We use VASP with PBE+U to calculate the formation energy, volume per atom and maximum atomic spin moment of 15 crystals that contain oxygen. The table shows the results. We do not calculate the mean atomic mass. We take it from the formula of each crystal.

```
crystal       structure  formation energy (eV/atom)  mean atomic mass (u)  volume per atom (Å³)  max. spin moment of an atom (μB)
RbTa2CoO7          Pmma                      −2.717                 56.21                  16.3                              1.87
La8MnNi3O17          C2                      −3.091                 55.66                  13.6                              3.24
Ni2SnPbO7          Ima2                      −1.228                 50.48                  11.6                              1.39
V5Ag7O12             C2                      −1.343                 50.07                  12.3                              1.93
VCoBiO5             P-1                      −1.941                 49.86                  14.3                              2.72
Fe4W2O9           P-3c1                      −1.606                 49.00                  11.3                              4.23
Cs2Na2VO4          C2/m                      −1.812                 47.42                  18.8                              0.96
RbFeSnO4           P31c                      −1.839                 46.29                  20.1                              4.22
LuYV2O6          Pmc2_1                      −3.312                 46.18                  11.4                              1.82
CrAl7Bi4O18          P2                      −2.772                 45.49                  12.5                              2.92
K5V2TlO7             Pc                      −2.029                 40.92                  19.7                              0.99
Cr5Ag2Ge4O14         P1                      −1.833                 39.61                  14.4                              3.71
MnAsO2F2           C2/c                      −2.202                 33.31                  13.2                              3.89
Mn2Ni3O8           C2/m                      −1.344                 31.84                  10.2                              3.30
SrV3MnO10           P-1                      −2.392                 30.36                  13.4                              2.87
```

The volume per atom does not follow the formation energy in any clear way here.